Crystals that contain thallium: calculated elastic constant C11, volume per atom, Young's modulus and elastic constant C12

Using PBE within the unnamed code, we calculated the elastic constant C11, volume per atom, Young's modulus and elastic constant C12 of 12 crystals that contain thallium. The results are collected in the table.

| crystal | C11 (GPa) | volume per atom (Å³) | Young's modulus (GPa) | C12 (GPa) |
|---|---|---|---|---|
| ScZnTlO4 (R3m) | 203 | 13.62 | 116 | 124.9 |
| ZnAlTlO4 (R3m) | 207 | 12.20 | 135 | 111.9 |
| ScTl3C3 (P6_3/mmc) | 166 | 17.65 | 93 | 83.5 |
| Y2InTl5 (I4/mmm) | 72 | 26.98 | 42 | 33.5 |
| Y3ZnTlP4 (P-43m) | 60 | 30.34 | 26 | 29.8 |
| KTlSnF6 (P3m1) | 40 | 17.62 | 17 | 18.9 |
| TlBiTe2 (R-3m) | 57 | 36.30 | 43 | 14.3 |
| Na3TlTe3 (Pm-3m) | 44 | 35.92 | 15 | 9.9 |
| TlCl (rock salt) | 36 | 34.84 | 18 | 9.0 |
| TlBr (rock salt) | 34 | 38.86 | 17 | 7.0 |
| TlI (rock salt) | 32 | 45.23 | 16 | 4.3 |
| Tl2Te5 (I4/m) | 23 | 37.72 | 16 | −1.7 |

- In general, the elastic constant C11 is higher where the elastic constant C12 is higher, although the relation is not strict.
- This tendency is not without exceptions. Although ScZnTlO4 has the higher elastic constant C12 (124.9 GPa against 111.9 GPa for ZnAlTlO4), its elastic constant C11 of 203 GPa is lower than that of ZnAlTlO4, 207 GPa.
- Among the crystals considered, ScZnTlO4 has the highest elastic constant C12 (124.9 GPa), while Tl2Te5 has the lowest (−1.7 GPa).
- Along TlCl 9.0 GPa, TlBr 7.0 GPa, TlI 4.3 GPa, the elastic constant C12 diminishes with each step down the group.
- Separating the 3 crystals that contain zinc from the rest gives mean elastic constant C12 values of 88.9 GPa and 19.9 GPa, respectively.

With PBE, calculated volumes generally exceed measured ones by a small margin, and the densities are accordingly somewhat low.